**Lattice parameter a and density computed for a set of crystals of the Cu3Au type**

The table lists the lattice parameter a and density of 7 crystals of the Cu3Au type, calculated with PBE in VASP. The column for mean atomic mass was derived from the chemical formula, not calculated.

```
crystal  mean atomic mass (u)  a (Å)  density (g/cm³)
BO3                      14.7   3.18             3.05
Cs3Mg                   105.8   6.77             2.26
CsAg3                   114.1   4.85             6.64
Mn3Ag                    68.2   3.94             7.38
CuAs3                    72.1   4.14             6.73
Mg3O                     22.2   4.12             2.12
Mo3N                     75.5   3.80             9.11
```

Cs3Mg had the largest lattice parameter a in the table (6.77 Å), and BO3 had the smallest lattice parameter a (3.18 Å). A larger lattice parameter a generally went together with a higher mean atomic mass. Against this tendency, the mean atomic mass of Mg3O (22.2 u) was lower than that of Mo3N (75.5 u), even though its lattice parameter a was larger (4.12 Å against 3.80 Å).